Calculated formation energy and volume per atom across crystals of space group Pm

The table below lists formation energy and volume per atom for 10 crystals of space group Pm, all calculated with rev-vdW-DF2 in VASP.

```
crystal      formation energy (eV/atom)  volume per atom (Å³)
In3Ge2BiTe8                     -0.1976                30.630
MoSn3Te2Se6                     -0.2190                26.169
W3MoTe6S2                       -0.3094                24.292
Ge2Sn2Se3S                      -0.3788                24.918
HfSnTe2Se2                      -0.6135                29.144
Ti4Te7Se                        -0.6544                26.795
Ti2Te3Se3                       -0.6845                24.137
Ti4Te7S                         -0.7000                26.008
TiSn3S8                         -0.7079                22.192
CdSn5O6                         -1.3535                17.766
```

At one end of the formation energy range we find In3Ge2BiTe8 with -0.1976 eV/atom, and at the other end CdSn5O6 with -1.3535 eV/atom. As a rule, crystals with a larger volume per atom here also have a higher formation energy, though not every pair follows it. The tendency does not hold for Ti4Te7Se and W3MoTe6S2. The volume per atom is 26.795 Å³ for Ti4Te7Se and 24.292 Å³ for W3MoTe6S2, while the formation energy is -0.6544 eV/atom and -0.3094 eV/atom respectively, so the formation energy of Ti4Te7Se is lower. Likewise, when we compare HfSnTe2Se2 with MoSn3Te2Se6, we see a larger volume per atom for HfSnTe2Se2 (29.144 Å³ vs. 26.169 Å³) together with a lower formation energy (-0.6135 eV/atom vs. -0.2190 eV/atom). Although MoSn3Te2Se6 and Ti4Te7S share nearly the same volume per atom, 26.169 Å³ and 26.008 Å³, their formation energies of -0.2190 eV/atom and -0.7000 eV/atom are clearly different. Averaged over the 7 crystals that contain tellurium, the formation energy is -0.4826 eV/atom, compared with -0.8134 eV/atom for the rest.